### Mean nearest-neighbour distance, work function and surface energy for a set of films that contain germanium

Each row of the table below is one of 10 films that contain germanium. The columns give the mean nearest-neighbour distance, work function and surface energy, which we calculated with PBEsol in the unnamed code.

| crystal | crystal structure | film | mean nearest-neighbour distance (Å) | work function (eV) | surface energy (J/m²) |
|---|---|---|---|---|---|
| HfNiGe(110) | half-Heusler | 6.1 Å | 2.437 | 4.240 | 2.4 |
| WSiGe(0001) | P3_212 | 8.9 Å | 2.499 | 4.404 | 1.8 |
| Zr2TaGe2(101) | P4/mbm | 9.9 Å | 2.638 | 3.833 | 2.4 |
| Si2GeC(100) | Pmn2_1 | 5.1 Å | 1.996 | 4.870 | 1.4 |
| Pt4SiGe(100) | C2/m | 13.3 Å | 2.426 | 5.066 | 1.4 |
| Cu2GeS3(100) | Imm2 | 5.6 Å | 2.213 | 5.224 | 0.5 |
| Si2GeSnC2(100) | Imm2 | 6.2 Å | 1.991 | 4.731 | 1.7 |
| ScZrGa2Ge2(010) | Amm2 | 5.8 Å | 2.765 | 3.865 | 1.4 |
| ReGe2(100) | C2/m | 16.0 Å | 2.525 | 4.714 | 1.8 |
| Ru2SiGe(100) | P2_1 | 4.8 Å | 2.415 | 4.610 | 2.0 |

Looking down the mean nearest-neighbour distance column, we found the largest value for ScZrGa2Ge2(010) (2.765 Å) and the smallest for Si2GeSnC2(100) (1.991 Å). Next we compared the work function with the mean nearest-neighbour distance. Crystals with a larger work function mostly had a smaller mean nearest-neighbour distance, though not in every case. The trend breaks for Pt4SiGe(100) and Si2GeSnC2(100). Although the work function of Pt4SiGe(100) is larger (5.066 eV, compared with 4.731 eV for Si2GeSnC2(100)), the mean nearest-neighbour distance of Pt4SiGe(100) is larger (2.426 Å, compared with 1.991 Å). Si2GeSnC2(100) and ReGe2(100) had nearly the same work function (4.731 eV and 4.714 eV), but their mean nearest-neighbour distance differed clearly: 1.991 Å against 2.525 Å.